Here we give the degree of spin polarisation near the Fermi level, maximum atomic spin moment, density of states near the Fermi level and Fermi velocity for 6 crystals that contain iron. These are calculated values, obtained with RPBE in PySCF 2.15.1. The crystal structures used here had been relaxed beforehand with PBE.

```
crystal   structure  degree of spin polarisation (%)  max. spin moment of an atom (μB)  DOS within 0.2 eV of the Fermi level (states/eV per atom)  mean Fermi velocity (×10⁵ m/s)
FePd3    Cu3Au type                            43.27                               3.5                                                      0.767                             3.3
FePt3    Cu3Au type                            29.29                               3.5                                                      0.942                             3.5
FeNi3    Cu3Au type                            59.24                               3.1                                                      0.710                             3.4
FeCo3    Cu3Au type                            67.26                               2.8                                                      0.931                             3.7
VFeIrGe       F-43m                            51.23                               2.0                                                      0.645                             2.1
VFeCoGe       F-43m                            81.58                               1.0                                                      0.460                             2.1
```

On the whole, the larger the maximum atomic spin moment, the lower the degree of spin polarisation near the Fermi level. The trend has exceptions. FeNi3 has a larger maximum atomic spin moment than VFeIrGe (3.1 μB against 2.0 μB), yet its degree of spin polarisation near the Fermi level, 59.24 %, is higher than that of VFeIrGe, 51.23 %.